Listed here are 10 films with (11-20) faces that contain oxygen together with their surface energy, minimum direct gap and electron affinity, which were computed with PBEsol using SIESTA.

| crystal | crystal structure | film | surface energy (J/m²) | minimum direct gap (eV) | electron affinity (eV) |
|---|---|---|---|---|---|
| ZnCdO2(11-20) | P3m1 | 6.7 Å | 0.941 | 1.040 | 4.65 |
| CaHfO2F2(11-20) | R3m | 7.4 Å | 0.896 | 4.406 | 1.17 |
| InAgO2(11-20) | R-3m | 9.8 Å | 1.040 | 0.481 | 4.59 |
| MgO(11-20) | wurtzite | 8.3 Å | 1.560 | 3.092 | 2.33 |
| MgZn3O4(11-20) | P3m1 | 6.5 Å | 1.351 | 2.004 | 3.72 |
| ScZnInO4(11-20) | R3m | 6.8 Å | 1.228 | 1.907 | 3.49 |
| MgZnCdO3(11-20) | P3m1 | 9.3 Å | 1.823 | 0.747 | 4.26 |
| Li2NbSbO6(11-20) | R-3 | 7.7 Å | 1.389 | 1.994 | 5.02 |
| YAlO3(11-20) | P3m1 | 5.0 Å | 0.630 | 3.634 | 2.42 |
| InCuO2(11-20) | P3m1 | 3.5 Å | 0.719 | 1.020 | 4.34 |

The values give no clear sign that the surface energy depends on the minimum direct gap here. At one end of the range stands MgZnCdO3(11-20), whose surface energy of 1.823 J/m² is the highest in the table, and at the other end YAlO3(11-20), with 0.630 J/m².